### Films that contain aluminium compared by band gap, electron affinity and ionisation energy

The table below gives the band gap, electron affinity and ionisation energy of 8 films that contain aluminium, calculated with PBE in SIESTA 5.4.2. Before these calculations, the structures had been relaxed with PBEsol, which is not the method used for the values here.

| crystal | crystal structure | film | band gap (eV) | electron affinity (eV) | ionisation energy (eV) |
|---|---|---|---|---|---|
| SrAl2Si2(11-20) | P-3m1 | 8.4 Å | 0.434 | 2.93 | 3.361 |
| ScAlN2(10-10) | R-3m | 3.5 Å | 1.766 | 2.42 | 4.188 |
| Al6SeC3S2(10-10) | P31m | 15.5 Å | 1.490 | 3.02 | 4.511 |
| AlAuO2(11-20) | R-3m | 7.2 Å | 0.733 | 3.79 | 4.525 |
| AlSb(110) | zinc blende | 10.9 Å | 0.497 | 4.17 | 4.669 |
| AlGaIn2As4(010) | Cm | 10.4 Å | 0.889 | 4.00 | 4.893 |
| AlIn4As2P3(11-20) | R3m | 8.3 Å | 1.327 | 3.80 | 5.129 |
| AlGaO3(001) | C2/m | 22.2 Å | 1.948 | 4.68 | 6.629 |

As a rule, the crystals with a larger electron affinity also have a higher ionisation energy, though the rule is not strict. The tendency does not hold everywhere. Take AlSb(110) and AlIn4As2P3(11-20): AlSb(110) has the larger electron affinity, 4.17 eV against 3.80 eV, but its ionisation energy of 4.669 eV is lower than the 5.129 eV of AlIn4As2P3(11-20). Of all the crystals listed, AlGaO3(001) has the largest electron affinity (4.68 eV) and ScAlN2(10-10) the smallest (2.42 eV).